Net spin moment per atom and formation energy of crystals of space group I4/m

This table holds net spin moment per atom and formation energy of 16 crystals of space group I4/m. Each value is an r2SCAN result from the unnamed code.

| crystal | net moment per atom (μB) | formation energy (eV/atom) |
|---|---|---|
| Co4W | 1.07 | 0.112 |
| TaFePb2O6 | 0.50 | -2.015 |
| VO2 | 0.33 | -2.566 |
| Mg4VO5 | 0.30 | -2.802 |
| Sr2RuSnO6 | 0.20 | -2.222 |
| Sr2NiTeO6 | 0.20 | -2.134 |
| Sr2CaRuO6 | 0.20 | -2.404 |
| Ca2TiRuO6 | 0.20 | -2.734 |
| TiRuPb2O6 | 0.20 | -1.835 |
| Sr2ZrRuO6 | 0.20 | -2.824 |
| Sr2TiRuO6 | 0.20 | -2.770 |
| Sr2MgReS6 | 0.10 | -1.280 |
| Mg4CuO5 | 0.10 | -2.479 |
| Ca2LiRuO6 | 0.10 | -2.039 |
| Sr2LiRuO6 | 0.10 | -2.076 |
| La2ScTiO6 | 0.10 | -3.634 |

No clear link between net spin moment per atom and formation energy appears here. 0.112 eV/atom for Co4W is the highest formation energy listed. The lowest is -3.634 eV/atom, for La2ScTiO6.

Some of these crystals exist only on paper. Calculations like these cannot tell which of them can be made.